Listed below are 6 crystals of space group Pbcn with their Poisson's ratio and maximum zone-centre phonon frequency without LO shift. All values were calculated with PBEsol, using VASP 6.6.1.

```
crystal  Poisson's ratio  max. phonon at Γ, no LO shift (cm⁻¹)
NbAlO4              0.29                                 840.4
PbO2                0.33                                 597.8
SnO2                0.31                                 713.3
SiO2                0.21                                 903.3
CaCl2               0.35                                 252.5
TiO2                0.32                                 804.2
```

Broadly, as the Poisson's ratio rises here, the maximum zone-centre phonon frequency without LO shift falls. TiO2 goes against this. Its Poisson's ratio is higher than that of SnO2 (0.32 against 0.31), yet its maximum zone-centre phonon frequency without LO shift is higher (804.2 cm⁻¹ against 713.3 cm⁻¹). Of the crystals listed, CaCl2 has the highest Poisson's ratio (0.35). The lowest belongs to SiO2 (0.21).